We calculated the longitudinal speed of sound and shear modulus of 9 crystals that contain carbon with PBEsol, using VASP 6.6.1. The results are collected in the table. One column, the mean atomic mass, comes from the formula rather than from the calculations.

| crystal | structure | longitudinal speed of sound (km/s) | shear modulus (GPa) | mean atomic mass (u) |
|---|---|---|---|---|
| LiCSN | P6_3mc | 4.15 | 5 | 16.3 |
| Zn3Si2GeC3S3 | P31m | 7.32 | 81 | 38.1 |
| Na2Zn2SeC | P4mm | 3.64 | 21 | 44.6 |
| Zr2CN | Pmmm | 8.34 | 179 | 52.1 |
| ZrNbCN | P4/mmm | 8.40 | 189 | 52.5 |
| CsRb3Pd2C4 | Cm | 3.61 | 14 | 65.0 |
| ZrWC2 | P-6m2 | 6.85 | 158 | 74.8 |
| Hf3MoC4 | Pm-3m | 6.67 | 197 | 84.9 |
| NbWC | P4/nmm | 6.39 | 159 | 96.3 |

Crystals with a higher shear modulus mostly have a higher longitudinal speed of sound as well. The tendency does not hold for Hf3MoC4 and Zn3Si2GeC3S3. With 197 GPa against 81 GPa, Hf3MoC4 has the higher shear modulus, but with 6.67 km/s against 7.32 km/s, its longitudinal speed of sound is lower. The mean shear modulus is 175 GPa for the 3 crystals that contain zirconium and 80 GPa for all others. Of the crystals in the table, Hf3MoC4 has the highest shear modulus (197 GPa) and LiCSN the lowest (5 GPa).